Calculated formation energy and volume per atom of crystals that contain rhenium

So far, 12 crystals that contain rhenium have been calculated with rev-vdW-DF2 in VASP, and their formation energy and volume per atom are listed in the table. Mean atomic masses were taken from the formulas, not from the calculations. Some of these crystals exist only on paper, and calculations like these do not tell whether all of them can be made.

```
crystal     structure  formation energy (eV/atom)  mean atomic mass (u)  volume per atom (Å³)
ReW2MoS8         Pmm2                     -0.8464                    76                  17.9
ReMoSeS3         Pmm2                     -0.6429                    76                  18.2
ReMo3Se3S5         Pm                     -0.7423                    73                  18.8
ReWSe2S2         P3m1                     -0.4931                    99                  19.0
Re4Se5S3           Cm                     -0.2875                   103                  19.6
ReMoSn2S8        P3m1                     -0.3923                    65                  20.1
ReWSe4          P-3m1                     -0.3135                   114                  20.3
NbReTe2Se2       P2/m                     -0.2977                   115                  22.8
ReMoSn2Se8       P3m1                     -0.1651                    96                  22.9
Re2Te3S          P3m1                      0.1017                   131                  23.1
ReMoSn2Te8       P3m1                      0.0335                   128                  28.1
ReSnTe4         P-6m2                      0.1387                   136                  28.3
```

As a rule, a larger volume per atom goes along with a higher formation energy in this table. Against this trend, ReWSe4 has a larger volume per atom than Re4Se5S3 (20.3 Å³ and 19.6 Å³), but its formation energy of -0.3135 eV/atom is lower than the -0.2875 eV/atom of Re4Se5S3. Taking the 4 crystals that contain tellurium separately, their mean volume per atom is 25.6 Å³, and that of the others 19.6 Å³.